This table gives calculated values of the mean nearest-neighbour distance and minimum direct gap for 12 sheets that contain bromine. All values come from LDA calculations run in CP2K.

```
crystal,form,mean nearest-neighbour distance (Å),minimum direct gap (eV)
Zn2PBr,single layer,2.3303,0.248
YBrO,single layer,2.4942,4.728
ZnCdBr2Cl2,2 layers,2.5207,3.317
MoAsBr,single layer,2.5567,0.699
BiBrO,single layer,2.5977,2.836
ZnCdBr4,single layer,2.6225,3.404
ZrAsBr,"turned 180°, As over As",2.6540,1.008
ZrBr2,single layer,2.7123,0.588
Ag2IBr,single layer,2.7320,1.496
CdBr2,"parallel, Br over a deeper Br",2.7585,2.952
BiSbBr6,single layer,2.8093,2.687
GeIBr,"turned 180°, I over Br",2.8462,2.125
```

No clear connection between the mean nearest-neighbour distance and the minimum direct gap can be seen in this table. Averaged over the 3 crystals that contain cadmium, the minimum direct gap comes to 3.224 eV. The other crystals average 1.824 eV.